## Band gap and ionisation energy of films that contain silicon

This table reports calculated band gap and ionisation energy for 12 films that contain silicon. The calculations were made with HSE06@PBE in GPAW. The crystal structures were relaxed beforehand with a different method, PBE.

| crystal | crystal structure | film | band gap (eV) | ionisation energy (eV) |
|---|---|---|---|---|
| SiO2(001) | P4_12_12 | 10.6 Å | 5.5 | 9.518 |
| SnSiO4(010) | Cmmm | 16.3 Å | 3.1 | 8.483 |
| Si4SO7(110) | – | 12 Å, S at the surface | 4.3 | 7.963 |
| SiS2(110) | I-42d | 10.0 Å | 3.6 | 7.517 |
| Si3N4(0001) | P6_3/m | 5.9 Å | 3.6 | 7.045 |
| LiSiNO(100) | Pca2_1 | 7.9 Å | 4.9 | 6.972 |
| MgSiO3(0001) | R-3 | 13.7 Å | 5.6 | 6.484 |
| Si5Te2S8(110) | – | 10 Å, Te at the surface | 2.5 | 6.346 |
| MgSiN2(100) | Pna2_1 | 8.0 Å | 3.4 | 5.696 |
| SiC(110) | zinc blende | 13.9 Å, H-capped | 2.6 | 5.659 |
| Si5Ge(100) | I-4m2 | 5.9 Å, H-capped | 2.2 | 5.210 |
| SiGe4(100) | C2/m | 17.4 Å, H-capped | 1.2 | 4.774 |

Where one crystal has a larger band gap than another, its ionisation energy is in most cases higher too. MgSiO3(0001) does not fit this tendency: its band gap is larger than that of SnSiO4(010) (5.6 eV against 3.1 eV), yet its ionisation energy is lower (6.484 eV against 8.483 eV). Averaged over the 5 crystals that contain oxygen, the ionisation energy is 7.884 eV. For the rest of the table, the mean is 6.035 eV. The ionisation energy is highest for SiO2(001) and lowest for SiGe4(100), with values of 9.518 eV and 4.774 eV. The band gap does not separate SiO2(001) and MgSiO3(0001) (5.5 eV against 5.6 eV), but the ionisation energy does, at 9.518 eV and 6.484 eV.